Point defects in crystals that contain titanium: change in volume per atom, distance to the site's neighbours and density of states near the Fermi level

For 6 point defects in crystals that contain titanium, change in volume per atom, distance to the site's neighbours and density of states near the Fermi level were calculated with PBEsol, using Quantum ESPRESSO 7.5. The results are tabulated below.

```
crystal     crystal structure                                           defect  change in volume (%)  mean distance to neighbours (Å)  DOS within 0.4 eV of the Fermi level (states/eV per atom)
ZrTiN2                  P-6m2                                           25% Hf                  2.66                           2.2065                                                       0.30
TiNbN2               I4_1/amd                                           25% Ta                  0.02                           2.1454                                                       0.45
Ti2GaC               P6_3/mmc                                            25% B                  1.76                           2.1534                                                       0.46
TiTaSi4                P2_1/m                                         12.5% Bi                 11.89                           2.8821                                                       0.47
Na2Ti2Sb2O             I4/mmm                                           25% Mg                 -3.18                           2.9546                                                       0.51
Ti4Al3Mo                   Cm  6.25% Nb, −3% biaxial strain in the (100) plane                 -0.07                           2.9209                                                       0.91
```

Density of states near the Fermi level and distance to the site's neighbours tend to rise together: where density of states near the Fermi level is higher, distance to the site's neighbours is usually larger. TiNbN2 with 25% Ta and ZrTiN2 with 25% Hf go against this tendency. TiNbN2 with 25% Ta has the higher density of states near the Fermi level (0.45 states/eV per atom against 0.30 states/eV per atom), yet its distance to the site's neighbours is smaller: 2.1454 Å against 2.2065 Å.